The table lists the minimum direct gaps of 12 crystals with the wurtzite structure, calculated with r2SCAN+rVV10 in VASP. Structures: relaxed in advance with PBEsol, not with the method used for these values. Unlike the other columns, the mean atomic mass is fixed by the formula alone.

```
crystal  mean atomic mass (u)  minimum direct gap (eV)
GaN                     41.87                    2.300
ZnO                     40.69                    1.177
ZnS                     48.72                    2.839
GaP                     50.35                    1.729
BP                      20.89                    2.927
MgO                     20.15                    4.086
CdSe                    95.69                    1.091
AlN                     20.49                    4.818
ZnSe                    72.18                    1.962
AlP                     28.98                    2.905
SnC                     65.36                    1.242
CdTe                   120.00                    1.300
```

AlN has the largest minimum direct gap in the table, 4.818 eV, and CdSe the smallest, 1.091 eV. Crystals with a higher mean atomic mass mostly have a smaller minimum direct gap. Compare ZnSe and ZnO. The mean atomic mass is 72.18 u for ZnSe and 40.69 u for ZnO, and the minimum direct gap is 1.962 eV for ZnSe and 1.177 eV for ZnO. The crystal with the higher mean atomic mass thus has the larger minimum direct gap, against the tendency.